**Results for crystals that contain oxygen: densities of states near the Fermi level**

The densities of states near the Fermi level in this table rest on calculations with r2SCAN+rVV10 in VASP and cover 9 crystals that contain oxygen. The calculations use crystal structures relaxed beforehand with another method, r2SCAN. Unlike the other columns, the mean atomic mass follows directly from the formula, not from the calculations.

| crystal | DOS within 0.2 eV of the Fermi level (states/eV per atom) | mean atomic mass (u) |
|---|---|---|
| Ba2NbPbO6 (P4/mmm) | 0.06 | 67 |
| Sr2CdGeO5 (Pmm2) | 0.13 | 49 |
| K2Al2TeSO2 (Pmm2) | 0.17 | 40 |
| Mg2ZnCuO4 (P4/mmm) | 0.17 | 30 |
| Sr2NbWO6 (P4/m) | 0.24 | 55 |
| ZrNbPb2O6 (P4mm) | 0.26 | 69 |
| SrNb2PbO6 (P4/mmm) | 0.31 | 58 |
| MoO2 (P4_2/mnm) | 0.32 | 43 |
| NbVCO (R3m) | 0.44 | 43 |

Knowing the mean atomic mass of a crystal here says little about its density of states near the Fermi level. No crystal here exceeds NbVCO in density of states near the Fermi level (0.44 states/eV per atom), and none falls below Ba2NbPbO6 (0.06 states/eV per atom).